Calculated Poisson's ratio and volume per atom for crystals of two elements

The following data cover 12 crystals of two elements. For each, the table gives the Poisson's ratio and volume per atom, calculated with MACE-MPA-0 in MACE 0.3.16.

| crystal | structure | Poisson's ratio | volume per atom (Å³) |
|---|---|---|---|
| CrN | rock salt | 0.38 | 8.65 |
| Zn2Al7 | P-31m | 0.38 | 16.29 |
| MnW | CsCl type | 0.36 | 13.29 |
| KSb2 | cubic Laves | 0.35 | 32.31 |
| CoCu5 | P-3m1 | 0.33 | 11.82 |
| SnO2 | I-42d | 0.32 | 22.94 |
| NiRh2 | Immm | 0.31 | 13.27 |
| Si5Sn | P2/m | 0.29 | 22.66 |
| TaRh3 | Cu3Au type | 0.27 | 14.87 |
| TiAl | P4/mmm | 0.26 | 16.15 |
| Al2Co | P4/mmm | 0.26 | 14.75 |
| WB4 | Immm | 0.20 | 8.64 |

A similar volume per atom does not guarantee a similar Poisson's ratio. For Zn2Al7 and TiAl the volume per atom is 16.29 Å³ and 16.15 Å³, while the Poisson's ratio is 0.38 and 0.26. In this table the volume per atom and the Poisson's ratio show no clear relation to each other.